**Calculated values of effective electron mass and minimum direct gap for crystals of space group P4/m**

Calculations with PBE, performed in GPAW 26.7.0, yield the effective electron mass and minimum direct gap of the 9 crystals of space group P4/m listed below.

| crystal | electron mass (mₑ) | minimum direct gap (eV) |
|---|---|---|
| Sr2ZrSnO6 | 0.44 | 3.632 |
| Na2TaNbO6 | 0.43 | 2.231 |
| Cs2CdSnI6 | 0.36 | 1.499 |
| KNa2SbCl6 | 0.26 | 1.266 |
| Li2SnPbI6 | 0.14 | 1.127 |
| Tl12Br8NF | 0.38 | 1.064 |
| Cs2SnPbI6 | 0.17 | 1.015 |
| KNa2SbBr6 | 0.19 | 0.882 |
| Cs2GeSnI6 | 0.13 | 0.496 |

Crystals with a larger effective electron mass tend to have a larger minimum direct gap as well. An exception is Tl12Br8NF compared with KNa2SbCl6. Although Tl12Br8NF has the larger effective electron mass, 0.38 mₑ against 0.26 mₑ, its minimum direct gap of 1.064 eV is smaller than the 1.266 eV of KNa2SbCl6. Of the crystals listed, 4 contain iodine. Their mean effective electron mass is 0.20 mₑ, while that of the others is 0.34 mₑ.